We report the formation energy, Fermi velocity and density of states near the Fermi level of 7 crystals of two elements, calculated at the PBE+SOC level with SIESTA 5.4.2.

| crystal | structure | formation energy (eV/atom) | mean Fermi velocity (×10⁵ m/s) | DOS within 0.2 eV of the Fermi level (states/eV per atom) |
|---|---|---|---|---|
| SrCd | CsCl type | -0.3630 | 5.746 | 0.696 |
| ZrN | rock salt | -1.9948 | 10.200 | 0.334 |
| NaSr | CsCl type | -0.0169 | 6.587 | 0.702 |
| CuSn | R-3m | 0.2078 | 11.893 | 0.352 |
| HfN | rock salt | -1.9396 | 10.798 | 0.301 |
| InCu | R-3m | 0.2160 | 11.863 | 0.371 |
| SrLi | CsCl type | -0.0513 | 5.092 | 0.959 |

With 0.959 states/eV per atom, the density of states near the Fermi level of SrLi is the highest in the set. At the other end, HfN has 0.301 states/eV per atom. Crystals with a higher density of states near the Fermi level tend to have a lower Fermi velocity. For CuSn and HfN, the trend is reversed: 0.352 states/eV per atom against 0.301 states/eV per atom in density of states near the Fermi level, but 11.893 ×10⁵ m/s against 10.798 ×10⁵ m/s in Fermi velocity, so the Fermi velocity of CuSn is higher. Crystals that contain strontium (3 in total) have a mean density of states near the Fermi level of 0.786 states/eV per atom, against 0.340 states/eV per atom for the others.